Bulk modulus and Young's modulus of crystals that contain oxygen

The following table contains calculated values: the bulk modulus and Young's modulus of 7 crystals that contain oxygen, obtained with SevenNet-l3i5 in SevenNet.

| crystal | bulk modulus (GPa) | Young's modulus (GPa) |
|---|---|---|
| Ba3HfO5 (I4/mcm) | 57 | 73.92 |
| SrCa3Al6O13 (R3m) | 88 | 86.85 |
| AlInAg2O4 (P1) | 126 | 105.93 |
| Zn6Al3GaO12 (Pm) | 164 | 134.10 |
| TiNb2RuO8 (P2/m) | 216 | 175.32 |
| Sc3InSi4O14 (C2) | 157 | 176.04 |
| Zr2GeSnO8 (P2/m) | 192 | 227.27 |

The bulk modulus ranges from 57 GPa for Ba3HfO5 to 216 GPa for TiNb2RuO8. A tendency can be seen in the table: a higher Young's modulus mostly comes with a higher bulk modulus. Compare Sc3InSi4O14 with Zn6Al3GaO12. The Young's modulus is higher for Sc3InSi4O14 (176.04 GPa, against 134.10 GPa), while the bulk modulus of Sc3InSi4O14 is lower (157 GPa, against 164 GPa).

Some of these crystals exist only on paper, and calculations of this kind do not show whether all of them can be made.